**Longitudinal speed of sound, formation energy, bulk modulus and Poisson's ratio across crystals that contain tin**

This table lists 16 crystals that contain tin. For each one it gives the longitudinal speed of sound, formation energy, bulk modulus and Poisson's ratio. All values were calculated with PET-OMAD-S in UPET.

| crystal | structure | longitudinal speed of sound (km/s) | formation energy (eV/atom) | bulk modulus (GPa) | Poisson's ratio |
|---|---|---|---|---|---|
| GeSn3C2 | I-4m2 | 4.896 | 0.67 | 93 | 0.29 |
| Si3GeSnC3 | C2 | 7.649 | 0.24 | 146 | 0.23 |
| Si5Ge3Sn4 | Cm | 4.508 | 0.17 | 52 | 0.29 |
| Si3Ge3Sn2 | P3m1 | 4.721 | 0.09 | 63 | 0.29 |
| Si5Sn | Imm2 | 6.290 | 0.07 | 76 | 0.28 |
| Si10GeSn | Cm | 6.719 | 0.04 | 80 | 0.27 |
| SiGe9Sn2 | Cm | 4.444 | 0.04 | 59 | 0.26 |
| Si14GeSn | P-42m | 7.011 | 0.04 | 82 | 0.27 |
| Ge7Sn | Pmn2_1 | 4.378 | 0.03 | 58 | 0.26 |
| In2CdSnSb4 | Cm | 3.493 | −0.03 | 43 | 0.30 |
| GeSn2Te4 | C2/m | 3.276 | −0.15 | 41 | 0.27 |
| Mg3Sn | Cu3Au type | 4.846 | −0.16 | 51 | 0.28 |
| CdCu2SnTeSe3 | Ama2 | 3.675 | −0.28 | 55 | 0.35 |
| Zn2Sn2TeSe3 | P4/mmm | 3.813 | −0.31 | 60 | 0.31 |
| Sn5Te4Se | I4/mmm | 3.393 | −0.31 | 46 | 0.30 |
| HfSnSe4 | I-4 | 2.000 | −0.57 | 13 | 0.26 |

For the formation energy, the two ends are GeSn3C2 at 0.67 eV/atom and HfSnSe4 at −0.57 eV/atom. Put the longitudinal speed of sound next to the formation energy. Mostly, when one goes up, so does the other. Here's an exception. The longitudinal speed of sound of Si10GeSn, 6.719 km/s, is higher than the 4.508 km/s of Si5Ge3Sn4. Even so, the formation energy of Si10GeSn is lower: 0.04 eV/atom, where Si5Ge3Sn4 has 0.17 eV/atom. Average the formation energy over the 4 crystals that contain selenium. You get −0.37 eV/atom. Over the rest, 0.09 eV/atom. The longitudinal speed of sound of GeSn3C2 is 4.896 km/s. For Mg3Sn it's 4.846 km/s. Almost the same. But the formation energy is 0.67 eV/atom for one and −0.16 eV/atom for the other.

We cannot tell from these calculations whether each crystal can actually be made. Some exist only on paper.